### Results for elemental crystals: minimum optical phonon frequency and product of resistivity and mean free path

For 12 elemental crystals, the minimum optical phonon frequency and product of resistivity and mean free path were computed at the r2SCAN level in the unnamed code and are listed here.

```
crystal  structure  min. optical phonon at Γ (cm⁻¹)  resistivity × mean free path (×10⁻¹⁶ Ω m²)
Al             hcp                           157.00                                         4.9
Rh             hcp                           150.61                                         3.7
Ti             hcp                           147.89                                        12.0
Sc             hcp                           129.25                                         9.1
Zr             hcp                            88.43                                        14.6
Hf             hcp                            87.74                                        14.1
Cu        P6_3/mmc                            81.81                                         6.7
In            Cmce                            45.58                                        24.6
Au             hcp                            38.06                                         8.4
La             hcp                            31.86                                         9.5
In             hcp                            20.68                                         7.4
Sn             hcp                            12.08                                         7.0
```

In this table, the minimum optical phonon frequency and the product of resistivity and mean free path showed no clear relation to each other. Of the crystals in the table, In (Cmce) had the largest product of resistivity and mean free path (24.6 ×10⁻¹⁶ Ω m²) and Rh the smallest product of resistivity and mean free path (3.7 ×10⁻¹⁶ Ω m²).